## Point defects in crystals that contain silicon and their change in volume per atom, distance to the site's neighbours and maximum gap near the Fermi level

The following table holds calculated change in volume per atom, distance to the site's neighbours and maximum gap near the Fermi level for 13 point defects in crystals that contain silicon. VASP 6.6.1 was used with r2SCAN for all of them.

```
crystal	crystal structure	defect	change in volume (%)	mean distance to neighbours (Å)	max. gap near the Fermi level (eV)
Si5Ge	Cm	16.7% Sb	1.163	2.58	0.54
SiGe9	I-4m2	P-doped, cell of 30 atoms	0.040	2.42	0.50
LaScSi2O7	C2	14.3% N	2.842	1.71	2.47
ZrSiGeSnO8	Pm	12.5% N	1.984	2.00	1.67
Si7Ge6C	R3	B-doped, cell of 28 atoms	-2.711	2.10	0.74
SiC	wurtzite	N-doped, cell of 48 atoms	-0.518	1.91	2.64
Si3Ge3N8	P-6	12.5% O	3.626	1.93	2.74
Sc2Si2O7	Fd-3m	Sn-doped, cell of 44 atoms	1.212	2.09	2.62
SiO2	I-42d	25% Li	27.385	1.91	4.08
Si5GeSnC5	R3	B-doped, cell of 24 atoms	-2.934	1.70	1.73
Si4SnC5	R3m	6.25% P	-0.315	1.87	0.78
Si7Sn	P-4m2	P-doped, cell of 32 atoms	-0.732	2.35	0.20
Be2SiGeAs4	I-4	Te-doped, cell of 32 atoms	1.934	2.54	0.71
```

- Crystals with a larger distance to the site's neighbours mostly have a smaller maximum gap near the Fermi level.
- Not every pair follows the trend. For Si3Ge3N8 with 12.5% O, the distance to the site's neighbours is 1.93 Å and the maximum gap near the Fermi level is 2.74 eV. For B-doped Si5GeSnC5, they are 1.70 Å and 1.73 eV. So Si3Ge3N8 with 12.5% O has the larger distance to the site's neighbours but the larger maximum gap near the Fermi level.
- Sn-doped Sc2Si2O7 and Si4SnC5 with 6.25% P also depart from the tendency: Sn-doped Sc2Si2O7 has the larger distance to the site's neighbours (2.09 Å against 1.87 Å), yet its maximum gap near the Fermi level is larger (2.62 eV against 0.78 eV).
- The largest maximum gap near the Fermi level in the table belongs to SiO2 with 25% Li, at 4.08 eV. The smallest belongs to P-doped Si7Sn, at 0.20 eV.